### Computed defect formation energy and maximum shift of a host atom for point defects in crystals that contain magnesium

Here we collect the defect formation energy and maximum shift of a host atom of 12 point defects in crystals that contain magnesium. Every value was calculated with PET-OMat-S+D3(BJ), using UPET.

| crystal | crystal structure | defect | defect formation energy (eV) | max. shift of a host atom (Å) |
|---|---|---|---|---|
| MgF2 | P4_2/mnm | Mg vacancy, +1.5% biaxial strain in the (001) plane, cell of 23 atoms | 12.9 | 0.16 |
| MgZn4Cd3O8 | P3m1 | Cd vacancy, cell of 31 atoms | 4.8 | 0.13 |
| Mg3ZnO4 | C2/m | Zn-on-Mg antisite (site 1 of 2), cell of 32 atoms | 3.0 | 0.03 |
| Ca2Mg4Bi3As | P3m1 | Mg-on-Ca antisite (6-fold site), cell of 30 atoms | 1.9 | 0.11 |
| MgSc4ZnS8 | F-43m | Zn interstitial, cell of 29 atoms | 1.3 | 2.18 |
| MgZn2CdS4 | P3m1 | S vacancy (next to 1 Cd and 3 Zn), cell of 31 atoms | 3.4 | 0.94 |
| Mg2GeSnO6 | R3 | Sn-on-Ge antisite, cell of 40 atoms | 0.3 | 0.16 |
| MgZn2CdTe2Se2 | Cmm2 | Zn vacancy, cell of 31 atoms | 2.4 | 0.39 |
| Mg2SiSnN4 | I-4 | Mg vacancy (site 1 of 2), cell of 31 atoms | 5.9 | 0.20 |
| Mg2SeS | P-4m2 | S-on-Se antisite, cell of 32 atoms | -0.6 | 0.09 |
| MgCd2Te2Se | P3m1 | Te vacancy (next to 4 Cd), cell of 23 atoms | 2.4 | 0.86 |
| LiMgAs | half-Heusler | Mg-on-Li antisite, cell of 48 atoms | 0.5 | 0.07 |

The maximum shift of a host atom ranges from 0.03 Å for the Zn-on-Mg antisite in Mg3ZnO4 up to 2.18 Å for the Zn interstitial in MgSc4ZnS8. The maximum shift of a host atom does not follow the defect formation energy in any obvious way across this set of crystals. On average, the maximum shift of a host atom is 1.07 Å for the 3 crystals that contain sulfur and 0.23 Å for the rest.